Refractive index, minimum direct gap and maximum zone-centre phonon frequency without LO shift of crystals that contain oxygen

Listed below are 9 crystals that contain oxygen. Their refractive index, minimum direct gap and maximum zone-centre phonon frequency without LO shift were calculated in VASP with PBE.

| crystal | structure | long-wavelength refractive index | minimum direct gap (eV) | max. phonon at Γ, no LO shift (cm⁻¹) |
|---|---|---|---|---|
| TiGeO3 | Amm2 | 2.54 | 2.4 | 671 |
| HfTiO4 | I-4m2 | 2.32 | 2.5 | 660 |
| ZrO2 | P2_1/c | 2.29 | 3.7 | 723 |
| NaTaO3 | cubic perovskite | 2.28 | 3.0 | 563 |
| Li2TaSbO6 | P4/m | 2.14 | 2.4 | 838 |
| Li2ZrTeO6 | R3 | 2.09 | 3.2 | 767 |
| TiO2 | R32 | 1.75 | 3.7 | 916 |
| CsPH2O4 | P2_1 | 1.53 | 5.2 | 2737 |
| RbClO3 | R3m | 1.52 | 5.4 | 877 |

- Crystals with a higher refractive index mostly have a lower maximum zone-centre phonon frequency without LO shift.
- Against the trend, TiGeO3 has a higher refractive index than NaTaO3, 2.54 against 2.28, while its maximum zone-centre phonon frequency without LO shift of 671 cm⁻¹ is higher than the 563 cm⁻¹ of NaTaO3.
- Despite close refractive index values of 1.53 and 1.52, CsPH2O4 and RbClO3 differ clearly in maximum zone-centre phonon frequency without LO shift: 2737 cm⁻¹ and 877 cm⁻¹.

These calculations do not show whether all of these crystals can be made. Some exist only on paper.